The following table holds the isotopically pure lattice thermal conductivity at 300 K and volume per atom of 15 crystals that contain lithium. All values come from calculations with PBEsol in GPAW.

```
crystal        structure  lattice thermal conductivity at 300 K, single isotopes (W/(m K))  volume per atom (Å³)
KLiTe             P4/nmm                                                               2.4                29.054
BaCaLi2Bi2         P-3m1                                                               2.2                28.562
CsLiSe            P4/nmm                                                               1.3                28.148
BaLiAs             P-6m2                                                               3.3                26.485
Na7LiSe4           P-43m                                                               2.0                24.925
NaLiTe            P4/nmm                                                               2.5                24.543
Li2Te       antifluorite                                                               9.5                22.547
KLiS              P4/nmm                                                               3.4                21.062
LiZnPS4              I-4                                                               3.8                20.911
LiMgAs      half-Heusler                                                              10.2                19.508
Li6BiSb             Pmmn                                                               1.7                17.896
Li2Se       antifluorite                                                              12.4                17.799
LiIrS2             P-3m1                                                              14.9                15.635
Li2S        antifluorite                                                              14.4                15.367
LiBeP             P4/nmm                                                              10.6                12.924
```

The isotopically pure lattice thermal conductivity at 300 K is highest for LiIrS2, at 14.9 W/(m K), and lowest for CsLiSe, at 1.3 W/(m K). The table shows a tendency for the isotopically pure lattice thermal conductivity at 300 K to decrease as the volume per atom increases. A comparison of BaLiAs and Li6BiSb runs against this tendency. BaLiAs has the larger volume per atom of the two (26.485 Å³ against 17.896 Å³), while its isotopically pure lattice thermal conductivity at 300 K (3.3 W/(m K)) is higher than that of Li6BiSb (1.7 W/(m K)). Close values of the volume per atom (17.896 Å³ for Li6BiSb, 17.799 Å³ for Li2Se) do not bring close values of the isotopically pure lattice thermal conductivity at 300 K, which are 1.7 W/(m K) and 12.4 W/(m K). Along the series Li2S 14.4 W/(m K), Li2Se 12.4 W/(m K), Li2Te 9.5 W/(m K), where only one element moves down its group, the isotopically pure lattice thermal conductivity at 300 K falls at each step.